### Computed layer spacing, energy above the bulk and minimum direct gap of sheets that contain arsenic

The table below lists layer spacing, energy above the bulk and minimum direct gap for 14 sheets that contain arsenic, all calculated with PBE+D3(BJ) in VASP.

```
crystal           form  layer spacing (Å)  energy above the bulk (J/m²)  minimum direct gap (eV)
AsPO4         3 layers              4.170                         0.898                     4.20
As2O3         3 layers              4.470                         0.220                     3.64
As2S3         2 layers              4.831                         0.346                     2.03
As4P3Br3      2 layers              5.740                         0.329                     0.66
ZrAsBr        2 layers              6.245                         0.438                     1.08
NbAlAs2Br2    2 layers              6.256                         0.377                     0.49
As4Se3S3      3 layers              6.507                         0.512                     0.64
As2Se2S       2 layers              6.606                         0.491                     0.93
AsPTeSe2      2 layers              6.659                         0.537                     0.34
As2Te3        2 layers              7.050                         0.597                     0.58
SbAsTeSe2     2 layers              9.386                         0.461                     0.48
Bi3AsSe6      2 layers              9.466                         0.398                     0.48
BiAsTeSe2     3 layers              9.467                         0.443                     0.45
Bi2SbAsTe5Se  2 layers              9.907                         0.463                     0.43
```

- Of all entries, Bi2SbAsTe5Se has the largest layer spacing, at 9.907 Å, and AsPO4 the smallest, at 4.170 Å.
- The minimum direct gap and the layer spacing tend to move in opposite directions: where the minimum direct gap is larger, the layer spacing is mostly smaller.
- The tendency does not hold for Bi3AsSe6 compared with AsPTeSe2. Although the minimum direct gap of Bi3AsSe6 is larger, at 0.48 eV against 0.34 eV, its layer spacing of 9.466 Å is larger than the 6.659 Å of AsPTeSe2.